Exercise: density and volume per atom for a set of crystals that contain tantalum

We calculated the density and volume per atom for 9 crystals that contain tantalum with rev-vdW-DF2 in VASP 6.6.1. The results are given in the table. The column for mean atomic mass did not come from the calculations. It was worked out from the formula.

| crystal | density (g/cm³) | volume per atom (Å³) | mean atomic mass (u) |
|---|---|---|---|
| Ta2Te (P4/nmm) | 12.5 | 21.6 | 163 |
| TaPtTe5 (Cmcm) | 8.6 | 28.0 | 145 |
| TaPtTe2Se2 (Pm) | 8.9 | 24.5 | 132 |
| TaPtTe2Se2 (P2/m) | 8.5 | 25.8 | 132 |
| TaMoTe2S2 (P-6m2) | 7.7 | 21.5 | 99 |
| TaB (rock salt) | 13.2 | 12.1 | 96 |
| TaMo3Se4S4 (P3m1) | 6.5 | 19.5 | 76 |
| ZrTa2SnS8 (P2) | 5.3 | 21.8 | 69 |
| ScTaO4 (P-4m2) | 7.6 | 10.6 | 48 |

The density was highest for TaB and lowest for ZrTa2SnS8, with values of 13.2 g/cm³ and 5.3 g/cm³. Crystals with a higher density mostly had a higher mean atomic mass as well, though the tendency was not strict.

Comparing TaB with TaPtTe5 gave a counterexample. The density of TaB, 13.2 g/cm³, was higher than that of TaPtTe5, 8.6 g/cm³, whereas its mean atomic mass, 96 u, was lower than the 145 u found for TaPtTe5. Despite having the heavier atoms, TaPtTe5 was the less dense crystal. Its volume per atom was 28.0 Å³, while that of TaB was 12.1 Å³. Density is the mean atomic mass divided by the volume per atom, and here the volume ratio exceeded the mass ratio.